The table below lists the mean nearest-neighbour distance, maximum atomic spin moment and degree of spin polarisation near the Fermi level of 8 crystals of space group Pmm2, which we calculate with PBEsol in VASP 6.6.1.

```
crystal      mean nearest-neighbour distance (Å)  max. spin moment of an atom (μB)  degree of spin polarisation (%)
VMnNi6                                     2.460                              2.87                                6
Fe4Co3Ni                                   2.448                              2.52                               44
Fe2Co2Ni3Pd                                2.466                              2.91                               57
Fe2Ni3Pd2Pt                                2.552                              3.10                               60
Fe2Ni4PdPt                                 2.503                              3.00                               61
Co6NiPt                                    2.436                              1.69                               63
FeCo2Ni4Au                                 2.465                              2.67                               68
RbTiSeO                                    2.272                              0.78                               97
```

The mean nearest-neighbour distance ranges from 2.272 Å for RbTiSeO to 2.552 Å for Fe2Ni3Pd2Pt. On the whole, the mean nearest-neighbour distance rises with the maximum atomic spin moment, with some exceptions. The tendency does not hold for VMnNi6 and FeCo2Ni4Au. With 2.87 μB against 2.67 μB, VMnNi6 has the larger maximum atomic spin moment, yet its mean nearest-neighbour distance is smaller: 2.460 Å against 2.465 Å.